Results for crystals of three elements: shear modulus and maximum zone-centre phonon frequency without LO shift

Using VASP 6.6.1 with r2SCAN+D4, we computed the shear modulus and maximum zone-centre phonon frequency without LO shift of 8 crystals of three elements. The table gives the values.

| crystal | shear modulus (GPa) | max. phonon at Γ, no LO shift (cm⁻¹) |
|---|---|---|
| CdH2O2 (P-3m1) | 27 | 3779.1 |
| MgHgSe2 (P3m1) | 15 | 275.0 |
| MgHgTe2 (P3m1) | 13 | 247.0 |
| K4SeS (R-3m) | 9 | 182.8 |
| CsKS (half-Heusler) | 5 | 148.0 |
| K2IBr (P4/mmm) | 8 | 142.0 |
| CsCdSb (P4/nmm) | 10 | 140.1 |
| CsKTe (half-Heusler) | 4 | 85.7 |

Crystals with a higher maximum zone-centre phonon frequency without LO shift mostly had a higher shear modulus as well, though not in every case. The trend did not hold for CsKS and CsCdSb: CsKS had the higher maximum zone-centre phonon frequency without LO shift (148.0 cm⁻¹, against 140.1 cm⁻¹ for CsCdSb), but its shear modulus, 5 GPa, was lower than that of CsCdSb, 10 GPa. Taking only the 4 crystals that contain potassium gave a mean shear modulus of 6 GPa. The other crystals averaged 16 GPa. The shear modulus ranged from 4 GPa for CsKTe to 27 GPa for CdH2O2.